**Minimum direct gaps for a set of crystals that contain oxygen**

The table below lists the minimum direct gaps of 11 crystals that contain oxygen, as calculated with AM05 in VASP. All structures used here had been relaxed beforehand, with PBEsol. It should be kept in mind that the mean atomic mass depends only on the formula and is not a computed result.

\begin{tabular}{lrr}
\hline
crystal & minimum direct gap (eV) & mean atomic mass (u) \\
\hline
TaNbAl2O8 (Cm) & 3.07 & 38.0 \\
Li2WSnO6 (P4/m) & 2.50 & 41.2 \\
ZrO2 (I4\_1/amd) & 4.13 & 41.1 \\
WSnO5 (Pmc2\_1) & 0.68 & 54.6 \\
SnSeO4 (Pnma) & 2.75 & 43.6 \\
SrTiO3 (P6\_3/mmc) & 1.78 & 36.7 \\
WSiO4 (I4\_1md) & 0.31 & 46.0 \\
KLiTa2O6 (R32) & 2.56 & 50.4 \\
TiSiO4 (Cmmm) & 1.06 & 23.3 \\
KYZr2O6 (P4/mmm) & 2.96 & 40.6 \\
Na6WSnO8 (P2) & 2.57 & 35.5 \\
\hline
\end{tabular}

Of the crystals listed, ZrO2 has the largest minimum direct gap (4.13 eV), while WSiO4 has the smallest minimum direct gap (0.31 eV). No clear relation between the minimum direct gap and the mean atomic mass can be seen in this table. A mean minimum direct gap of 1.51 eV is obtained for the 4 crystals that contain tungsten, and one of 2.62 eV for the rest. The crystals KLiTa2O6 and Na6WSnO8 have nearly the same minimum direct gap (2.56 eV and 2.57 eV), yet their values of mean atomic mass differ clearly: 50.4 u against 35.5 u.